This section reports density and volume per atom of 13 crystals that contain europium, computed with PET-OMat-S in UPET. Unlike the other columns, the mean atomic mass is obtained from the formula and not computed.

| crystal | density (g/cm³) | volume per atom (Å³) | mean atomic mass (u) |
|---|---|---|---|
| EuTiO3 (cubic perovskite) | 6.76 | 12.2 | 50 |
| EuIrGe3 (I4mm) | 9.21 | 20.3 | 112 |
| EuAl2In2 (Imm2) | 5.79 | 25.0 | 87 |
| KEuNi2As2 (P-3m1) | 5.70 | 22.2 | 76 |
| EuPd2Ge2 (P4/nmm) | 8.62 | 19.7 | 102 |
| EuRu4Sb12 (Im-3) | 8.09 | 24.4 | 119 |
| BaEuHf2O6 (P4/mmm) | 8.53 | 14.5 | 74 |
| EuNiGe3 (I4mm) | 7.57 | 18.8 | 86 |
| EuAgAs (P6_3/mmc) | 7.68 | 24.1 | 112 |
| Eu2MnCrSb4 (Imm2) | 7.08 | 26.3 | 112 |
| BaEuSi4 (P-3m1) | 4.81 | 23.1 | 67 |
| BaEuAl8 (Cmmm) | 3.72 | 22.5 | 51 |
| EuAl2Si2 (P-3m1) | 4.05 | 21.5 | 52 |

Crystals with a higher mean atomic mass tend to have a higher density as well, though not in every case. The tendency does not hold for Eu2MnCrSb4 compared with BaEuHf2O6. With a higher mean atomic mass (112 u, against 74 u for BaEuHf2O6), Eu2MnCrSb4 has a lower density, 7.08 g/cm³ against 8.53 g/cm³. The volume per atom of Eu2MnCrSb4 is 26.3 Å³, against 14.5 Å³ for BaEuHf2O6. This outweighs the heavier atoms of Eu2MnCrSb4, so Eu2MnCrSb4 is the less dense of the two, density being mean atomic mass over volume per atom. The same inconsistency appears for BaEuSi4 relative to EuTiO3. BaEuSi4 has the higher mean atomic mass (67 u vs. 50 u), whereas its density is lower (4.81 g/cm³ vs. 6.76 g/cm³). BaEuSi4 has heavier atoms than EuTiO3 and is still less dense. The larger volume per atom explains this: 23.1 Å³ against 12.2 Å³, with density equal to mean atomic mass divided by volume per atom.